Surface energy, work function and mean nearest-neighbour distance in films with (11-20) faces, computed values

For 9 films with (11-20) faces, surface energy, work function and mean nearest-neighbour distance were computed using r2SCAN in the unnamed code, and the results are collected below.

```
crystal            crystal structure   film  surface energy (J/m²)  work function (eV)  mean nearest-neighbour distance (Å)
TaGe2(11-20)                  P6_222  4.1 Å                   1.43                 4.6                               2.6438
VMoN2(11-20)                   P-6m2  7.0 Å                   2.79                 4.4                               2.0248
ThCd2(11-20)                  P6/mmm  7.5 Å                   1.04                 4.0                               3.0844
Al6NiCuPt2(11-20)               P3m1  6.2 Å                   1.55                 4.8                               2.4650
Hf2Ti2C3N(11-20)                R-3m  7.9 Å                   3.39                 3.6                               2.1244
ZnBe6Ni(11-20)                  R-3m  9.2 Å                   1.79                 5.1                               2.1951
PdTe(11-20)                NiAs type  8.3 Å                   0.50                 4.8                               2.6921
ZrTiC2(11-20)                   R-3m  6.4 Å                   3.27                 3.3                               2.0571
HfTiNbN3(11-20)                 P3m1  4.6 Å                   2.76                 3.5                               2.0832
```

Of all entries, ThCd2(11-20) has the largest mean nearest-neighbour distance (3.0844 Å) and VMoN2(11-20) the smallest (2.0248 Å). A higher surface energy tends to come with a smaller mean nearest-neighbour distance in this set. Hf2Ti2C3N(11-20) and VMoN2(11-20) go against this: Hf2Ti2C3N(11-20) has the higher surface energy (3.39 J/m² against 2.79 J/m²), yet its mean nearest-neighbour distance is larger, 2.1244 Å against 2.0248 Å.